## Band gap and volume per atom of crystals of space group Pmn2_1 that contain germanium: calculated values

For 10 crystals of space group Pmn2_1 that contain germanium, the band gap and volume per atom were calculated with r2SCAN, using the unnamed code, and are listed below. Unlike the other columns, the mean atomic mass comes directly from the formula.

| crystal | band gap (eV) | mean atomic mass (u) | volume per atom (Å³) |
|---|---|---|---|
| TiGeO4 | 2.10 | 30.75 | 9.866 |
| HfGeO4 | 2.82 | 52.52 | 10.918 |
| ZrGeO4 | 2.66 | 37.98 | 11.075 |
| CoCuGe2 | 0.00 | 66.93 | 13.701 |
| Ti2NiIrGe2 | 0.00 | 81.98 | 14.556 |
| TiNiGe2 | 0.00 | 62.95 | 14.721 |
| NiPdGe2 | 0.00 | 77.59 | 14.794 |
| SiGe3 | 0.43 | 61.49 | 22.032 |
| NiAg2GeSe4 | 0.00 | 82.87 | 23.547 |
| CoAg2GeSe4 | 0.33 | 82.90 | 24.405 |

In the series TiGeO4 2.10 eV, ZrGeO4 2.66 eV, HfGeO4 2.82 eV, one element moves down a group of the periodic table, and the band gap rises at every step. As a tendency, the crystals with the higher mean atomic masses have the smaller band gaps. CoAg2GeSe4 and CoCuGe2 depart from this tendency. The mean atomic mass of CoAg2GeSe4 is higher (82.90 u against 66.93 u), but its band gap is larger (0.33 eV against 0.00 eV). HfGeO4 and TiGeO4 form another exception. Of the two, HfGeO4 has the higher mean atomic mass, 52.52 u against 30.75 u, but its band gap of 2.82 eV is larger than the 2.10 eV of TiGeO4. For the 3 crystals that contain oxygen, the mean band gap is 2.53 eV. The remaining entries average 0.11 eV.